Entries: 7 point defects in crystals that contain oxygen. For each, density of states near the Fermi level and substitution energy as calculated with PBEsol (VASP).

```
crystal    crystal structure                      defect  DOS within 0.4 eV of the Fermi level (states/eV per atom)  substitution energy (eV)
ZnNi2O4               I4_1/a  In-doped, cell of 28 atoms                                                      0.517                     0.166
HfTi2WO8                  Pm  Ta-doped, cell of 48 atoms                                                      0.146                     0.988
TiFe2BiO6                 R3  Co-doped, cell of 40 atoms                                                      0.527                     0.577
V2ZnO4              I4_1/amd  Mn-doped, cell of 28 atoms                                                      0.595                     1.740
CdO                rock salt  In-doped, cell of 32 atoms                                                      0.035                    −1.220
CuO                 wurtzite   N-doped, cell of 36 atoms                                                      1.006                     2.480
HfTiW2O8                Cmmm   F-doped, cell of 24 atoms                                                      0.379                     0.019
```

Where the substitution energy is higher, the density of states near the Fermi level is mostly higher too. Ta-doped HfTi2WO8 and In-doped ZnNi2O4 go against the trend. Substitution energy: 0.988 eV and 0.166 eV. Density of states near the Fermi level: 0.146 states/eV per atom and 0.517 states/eV per atom, so the density of states near the Fermi level of Ta-doped HfTi2WO8 is lower. All defects are neutral, and defect energies are given for exchange of atoms with the pure elements.